# Calculated effective electron mass and band gap of crystals of four elements

GPAW 26.7.0 was used with r2SCAN to calculate the effective electron mass and band gap of 8 crystals of four elements. The table gives the results. Mean atomic mass depends only on the formula. It is not a result of the calculations.

```
crystal,mean atomic mass (u),electron mass (mₑ),band gap (eV)
Zn2GeSnO6 (C2/m),41.81,0.25,2.106
BaHf2PbO6 (P4/mmm),79.75,0.80,3.932
Mg2GaAgS4 (Pmn2_1),44.31,0.25,2.823
LiIn3As2Se2 (P-4m2),82.40,0.08,0.778
Cd4SiSnO8 (P2/m),51.74,0.20,1.212
Mg2SiGeN4 (Pc),25.67,0.31,4.118
CsMo2BiO8 (P-3m1),55.15,1.60,3.814
Zr2HfTiO8 (P2),44.73,0.94,3.436
```

In most pairs of crystals, the one with the larger band gap also has the larger effective electron mass. Mg2SiGeN4 and CsMo2BiO8 break the tendency. With 4.118 eV, the band gap of Mg2SiGeN4 is larger than the 3.814 eV of CsMo2BiO8. Its effective electron mass, 0.31 mₑ, is smaller than the 1.60 mₑ of CsMo2BiO8. The band gap is largest for Mg2SiGeN4 and smallest for LiIn3As2Se2. The values are 4.118 eV and 0.778 eV.